# Calculated maximum atomic spin moments of crystals of two elements

We calculate the maximum atomic spin moments of 11 crystals of two elements with optB88-vdW, using SIESTA, and collect the results in the table below. Before these calculations, another method, PBEsol, relaxed the structures. You do not need a calculation for the mean atomic mass, since the formula already gives it.

\begin{tabular}{lrr}
\hline
crystal & mean atomic mass (u) & max. spin moment of an atom (μB) \\
\hline
CoCu2 (fluorite) & 62 & 1.4 \\
CoAg2 (fluorite) & 92 & 1.7 \\
CoRh2 (fluorite) & 88 & 1.7 \\
Co12W (Im-3) & 69 & 1.3 \\
Mn2Fe3 (Fmmm) & 55 & 2.1 \\
Co5Os (R32) & 81 & 1.0 \\
Mn2O3 (Ia-3) & 32 & 3.8 \\
Mn3O4 (Fdd2) & 33 & 4.2 \\
CoIr (R-3m) & 126 & 1.4 \\
V2O3 (Ia-3) & 30 & 2.0 \\
Co3O4 (Fd-3m) & 34 & 2.3 \\
\hline
\end{tabular}

You can see a tendency for the maximum atomic spin moment to be smaller where the mean atomic mass is higher. Compare CoAg2 and Co12W: the mean atomic mass is 92 u for CoAg2 and 69 u for Co12W, while the maximum atomic spin moment is 1.7 μB and 1.3 μB. So CoAg2 has the higher mean atomic mass but a larger maximum atomic spin moment. CoIr and Co5Os also break the trend: CoIr has the higher mean atomic mass (126 u against 81 u), yet its maximum atomic spin moment is larger (1.4 μB against 1.0 μB). The maximum atomic spin moment ranges from 1.0 μB for Co5Os up to 4.2 μB for Mn3O4. If you average the maximum atomic spin moment over the 3 crystals that contain manganese, you get 3.4 μB. For the remaining crystals you get 1.6 μB.